A table of density of states near the Fermi level, defect formation energy and maximum shift of a host atom for point defects in crystals that contain lithium

Listed in the table are the density of states near the Fermi level, defect formation energy and maximum shift of a host atom of 7 point defects in crystals that contain lithium, computed with PBE using the SIESTA 5.4.2 code.

| crystal | crystal structure | defect | DOS within 0.4 eV of the Fermi level (states/eV per atom) | defect formation energy (eV) | max. shift of a host atom (Å) |
|---|---|---|---|---|---|
| LiHg | CsCl type | Hg vacancy, cell of 31 atoms | 0.30 | 0.43 | 0.09 |
| LiAl2Ir | Heusler | Li vacancy, cell of 31 atoms | 0.39 | 0.68 | 0.10 |
| Li | bcc | Li vacancy, cell of 31 atoms | 0.48 | 0.50 | 0.17 |
| NaLiSc2Te4 | P4/mmm | Te vacancy (next to 2 Li and 4 Sc), cell of 31 atoms | 0.21 | 2.77 | 0.25 |
| Li7Sn2 | Cmmm | Li vacancy (site 1 of 6), cell of 35 atoms | 0.19 | 0.30 | 0.31 |
| Li2Si | R-3m | Si-on-Li antisite (11-fold site), cell of 24 atoms | 0.26 | 0.83 | 0.40 |
| Li15Si4 | I-43d | Si interstitial, cell of 39 atoms | 0.16 | 1.35 | 2.46 |

The maximum shift of a host atom is largest for the Si interstitial in Li15Si4 (2.46 Å) and smallest for the Hg vacancy in LiHg (0.09 Å). If you sort the table by maximum shift of a host atom, you will find that a larger maximum shift of a host atom generally means a lower density of states near the Fermi level. Look at the Li vacancy in Li and the Hg vacancy in LiHg to see that the rule is not strict: the Li vacancy in Li has a larger maximum shift of a host atom (0.17 Å against 0.09 Å), but a higher density of states near the Fermi level (0.48 states/eV per atom against 0.30 states/eV per atom). The defect energies in this report are for neutral defects, with atoms exchanged with the pure elements.